Table of mean nearest-neighbour distance and surface energy: films that contain palladium

The following table gives mean nearest-neighbour distance and surface energy for 17 films that contain palladium. These are calculated values, obtained with MACE at the MACE-MPA-0 level.

| crystal | crystal structure | film | mean nearest-neighbour distance (Å) | surface energy (J/m²) |
|---|---|---|---|---|
| Zr2Pd(100) | I4/mmm | 8.3 Å | 2.8702 | 1.793 |
| AuPdSn8(100) | C222 | 9.9 Å | 2.7528 | 0.503 |
| FePd3(111) | Cu3Au type | 9.0 Å | 2.6928 | 1.407 |
| Pd2Te3(11-20) | R-3 | 10.6 Å | 2.6750 | 0.325 |
| PdRu3(111) | Cu3Au type | 8.7 Å | 2.6200 | 1.905 |
| NiPdBi2(11-20) | P-3m1 | 4.3 Å | 2.6164 | 0.552 |
| Cu2PdSn(010) | P2_1/m | 4.4 Å | 2.6131 | 0.791 |
| MnCoPd2(110) | Pmmm | 8.9 Å | 2.5763 | 1.465 |
| FeNi2Pd2Pt(100) | C2 | 4.3 Å | 2.5191 | 1.448 |
| CoPd(11-20) | R-3m | 6.6 Å | 2.5112 | 1.659 |
| MnCoNiPd(110) | Pmm2 | 8.5 Å | 2.4751 | 1.536 |
| PdSe2(001) | Pa-3 | 9.5 Å | 2.4613 | 0.193 |
| Ni2Pd(101) | I4/mmm | 7.7 Å | 2.4590 | 2.022 |
| PdIrGe(100) | P4/nmm | 9.6 Å | 2.4401 | 1.505 |
| PdPtSiGe(010) | Pmc2_1 | 12.3 Å | 2.4221 | 1.529 |
| Co6Pd(100) | C2/m | 11.8 Å | 2.4150 | 2.478 |
| KLaPdO3(100) | C2/m | 13.0 Å | 2.2490 | 0.543 |

The mean nearest-neighbour distance ranges from 2.2490 Å for KLaPdO3(100) to 2.8702 Å for Zr2Pd(100). The mean nearest-neighbour distance shows no clear dependence on the surface energy in these results.